I ran PBE calculations in CP2K for 9 crystals of space group P6_3mc, and the table below gives the maximum zone-centre phonon frequency without LO shift, density, band gap and minimum optical phonon frequency that came out of them.

| crystal | max. phonon at Γ, no LO shift (cm⁻¹) | density (g/cm³) | band gap (eV) | min. optical phonon at Γ (cm⁻¹) |
|---|---|---|---|---|
| TaInC2 | 849 | 8.5 | 0.7 | 47.24 |
| VGaC2 | 824 | 4.9 | 0.4 | 114.16 |
| VInC2 | 880 | 5.5 | 0.5 | 55.38 |
| ZnS | 322 | 4.0 | 2.0 | 31.59 |
| Cd2SeS | 276 | 5.0 | 0.6 | 23.99 |
| SnSiO4 | 1101 | 2.6 | 2.6 | -145.73 |
| WC | 704 | 12.8 | 0.0 | 31.49 |
| LiCSN | 2179 | 1.3 | 4.4 | 30.61 |
| TiSiO4 | 1106 | 1.8 | 3.9 | -39.05 |

Of all the crystals in the table, LiCSN has the largest band gap, at 4.4 eV, while WC has the smallest, at 0.0 eV. The density and the band gap broadly run against each other here, so that a higher density usually comes with a smaller band gap. Not every pair fits, though. TaInC2 has a density of 8.5 g/cm³ and VGaC2 one of 4.9 g/cm³, so TaInC2 is the one with the higher density, and still its band gap of 0.7 eV is larger than the 0.4 eV of VGaC2. PBE usually gives volumes slightly larger than measured, and so densities that are slightly too low. In the phonon table, any negative frequency should be read as an imaginary one. Where one appears, the structure is not stable in this form.